The table below lists the distance to the site's neighbours, change in volume per atom and density of states near the Fermi level of 6 point defects in crystals that contain tellurium, as they were calculated with PBE in CP2K.

| crystal | crystal structure | defect | mean distance to neighbours (Å) | change in volume (%) | DOS within 0.4 eV of the Fermi level (states/eV per atom) |
|---|---|---|---|---|---|
| PtTeSe | P3m1 | Sb-doped, cell of 27 atoms | 2.9023 | 2.7 | 0.330 |
| CdPbTe2 | R-3m | 14.3% Bi | 3.1766 | 1.5 | 0.178 |
| ReTe2 | Pa-3 | 12.5% Bi | 2.8989 | 1.4 | 1.077 |
| Ni5Te8 | P-3m1 | Co-doped, cell of 26 atoms | 2.6515 | 0.4 | 0.628 |
| ReMoTe2S2 | Imm2 | 25% P | 2.3765 | 0.0 | 0.551 |
| NaLiSc2Te4 | P4/mmm | 12.5% Br | 3.0328 | -0.4 | 0.213 |

Among the crystals of the table, CdPbTe2 with 14.3% Bi had the largest distance to the site's neighbours, at 3.1766 Å, and ReMoTe2S2 with 25% P the smallest, at 2.3765 Å. As a tendency, the density of states near the Fermi level decreased across the table as the distance to the site's neighbours increased. This did not hold for ReTe2 with 12.5% Bi and ReMoTe2S2 with 25% P. The distance to the site's neighbours of ReTe2 with 12.5% Bi was larger (2.8989 Å against 2.3765 Å), while its density of states near the Fermi level was higher (1.077 states/eV per atom against 0.551 states/eV per atom).